The table below lists minimum direct gap and mean nearest-neighbour distance for 12 crystals that contain silicon. These are calculated values, obtained with MS2 using GPAW.

```
crystal,minimum direct gap (eV),mean nearest-neighbour distance (Å)
Mg2Si (antifluorite),2.44,2.7364
Si5Sn (P3m1),0.96,2.3843
SiGe (P-6m2),1.03,2.3806
SiSn (zinc blende),1.33,2.6006
NbRhSi (half-Heusler),0.98,2.5401
LiAlSi (half-Heusler),2.22,2.5573
LiInSi (half-Heusler),1.03,2.6920
Rb2SiF6 (Fm-3m),7.83,2.0021
SiGe7 (P-43m),0.85,2.4291
SiO2 (P3_221),6.53,1.6261
SiGe (wurtzite),1.00,2.3999
HfPtSi (half-Heusler),2.16,2.6172
```

The largest minimum direct gap in the table belongs to Rb2SiF6 (7.83 eV), and the smallest to SiGe7 (0.85 eV). In this table there is no clear relation between the minimum direct gap and the mean nearest-neighbour distance.